Table of lattice parameter a and density: crystals of space group P-6m2 that contain fluorine

The table gives lattice parameter a and density for 7 crystals of space group P-6m2 that contain fluorine, calculated with PET-OMat-S in UPET 0.3.1. Mean atomic mass is not a calculated result. It follows from the formula.

\begin{tabular}{lrrr}
\hline
crystal & a (Å) & mean atomic mass (u) & density (g/cm³) \\
\hline
Hg2AsF & 4.608 & 123.78 & 8.33 \\
KSrCO3F & 5.325 & 29.39 & 2.92 \\
KZnCO3F & 5.053 & 26.21 & 3.32 \\
ScZn2Se3F & 3.797 & 61.66 & 5.66 \\
KCdCO3F & 5.137 & 32.93 & 3.72 \\
KCaCO3F & 5.161 & 22.60 & 2.53 \\
Mg2ScSe3F & 3.840 & 49.93 & 4.41 \\
\hline
\end{tabular}

A larger lattice parameter a tends to go with a lower density, though not in every case. Hg2AsF and ScZn2Se3F are an exception. The lattice parameter a of Hg2AsF, 4.608 Å, exceeds that of ScZn2Se3F, 3.797 Å, yet the density of Hg2AsF is higher: 8.33 g/cm³ against 5.66 g/cm³. At the top of the range in lattice parameter a stands KSrCO3F, with 5.325 Å. At the bottom stands ScZn2Se3F, with 3.797 Å.